A table of crystals of space group Cm with their Poisson's ratio, Debye temperature and longitudinal speed of sound

Here are 10 crystals of space group Cm. For each one the table gives the Poisson's ratio, Debye temperature and longitudinal speed of sound. These are calculated values, from EAM runs in LAMMPS.

```
crystal,Poisson's ratio,elastic Debye temperature (K),longitudinal speed of sound (km/s)
TaAgPt3,0.4256,163.92,3.39
NiCu2Pt,0.3456,311.01,4.35
Fe6CoNi2Pd2Pt,0.3579,308.66,4.51
Ti2TaCo3,0.3626,309.17,4.80
CoNiPd2,0.3643,316.29,4.82
FeCoPd4,0.3728,305.16,4.84
Fe3CoNi3,0.3414,368.98,5.04
FeCo4Pd,0.3590,350.30,5.08
Al5CoPt,0.3188,362.42,5.21
Co2Ni3Cu2,0.3001,423.64,5.34
```

The highest Poisson's ratio belongs to TaAgPt3, with 0.4256. The lowest Poisson's ratio belongs to Co2Ni3Cu2, with 0.3001. Compare the Debye temperature with the Poisson's ratio. In most cases the crystal whose Debye temperature is higher has the lower Poisson's ratio. CoNiPd2 and Fe6CoNi2Pd2Pt break the pattern. With 316.29 K against 308.66 K, CoNiPd2 has the higher Debye temperature. Its Poisson's ratio of 0.3643 is higher than the 0.3579 of Fe6CoNi2Pd2Pt. Another counter-example is FeCo4Pd compared with NiCu2Pt. The higher Debye temperature belongs to FeCo4Pd, with 350.30 K against 311.01 K. Even so, FeCo4Pd has a Poisson's ratio of 0.3590, which is higher than the 0.3456 of NiCu2Pt.